**Comparison of density of states near the Fermi level and substitution energy across vanadium-doped crystals that contain nitrogen**

This table collects the density of states near the Fermi level and substitution energy of 6 vanadium-doped crystals that contain nitrogen. The values come from PBE calculations carried out in VASP.

```
crystal	crystal structure	defect	DOS within 0.4 eV of the Fermi level (states/eV per atom)	substitution energy (eV)
TaW2Mo2N5	P-6m2	V-doped, cell of 40 atoms	0.5	-2.593
W3Mo5N8	Cm	V-doped, cell of 32 atoms	0.4	-1.756
ZrTi3N4	Cmmm	V-doped, cell of 32 atoms	0.4	1.219
HfTiN2	Cmmm	V-doped, cell of 24 atoms	0.4	1.459
HfTi2CN2	I4/mmm	V-doped, cell of 30 atoms	0.4	1.494
Zr2HfCN2	P3m1	V-doped, cell of 24 atoms	0.3	1.939
```

No crystal in the table exceeds the substitution energy of V-doped Zr2HfCN2, which is 1.939 eV. None falls below that of V-doped TaW2Mo2N5, which is −2.593 eV. Crystals with a higher density of states near the Fermi level tend to have a lower substitution energy.

The defects are neutral. Their energies refer to atoms exchanged with the pure elements.